### Table of electronic permittivity and density for crystals of space group Pmm2

The table below lists the electronic permittivity and density of 6 crystals of space group Pmm2, calculated with PBE in VASP. The column with the mean atomic mass is derived from the formula, not from the calculated results.

```
crystal     electronic relative permittivity  density (g/cm³)  mean atomic mass (u)
Al5GaAsP5                                8.8             2.82                    36
BC2N                                     5.8             3.42                    12
Al5GaAs6                                10.3             3.84                    55
BaTiSO2                                  6.4             4.53                    50
Mg2HfTiO6                                3.8             4.54                    37
BaSrTiPbO6                               5.6             6.51                    58
```

The highest density in the table is found for BaSrTiPbO6 (6.51 g/cm³), and the lowest density for Al5GaAsP5 (2.82 g/cm³). Where a crystal has a higher density than another, its mean atomic mass is in most cases higher as well.

An exception is found for Mg2HfTiO6 and Al5GaAs6: Mg2HfTiO6 has the higher density of the two (4.54 g/cm³ against 3.84 g/cm³), yet its mean atomic mass is lower (37 u against 55 u). That Al5GaAs6 is less dense than Mg2HfTiO6 despite its heavier atoms comes down to volume. Each atom of Al5GaAs6 occupies 23.583 Å³, each atom of Mg2HfTiO6 only 13.578 Å³, and since density is mean atomic mass over volume per atom, this difference decides the result. The 3 crystals that contain oxygen have a mean density of 5.19 g/cm³. For the remaining crystals it is 3.36 g/cm³.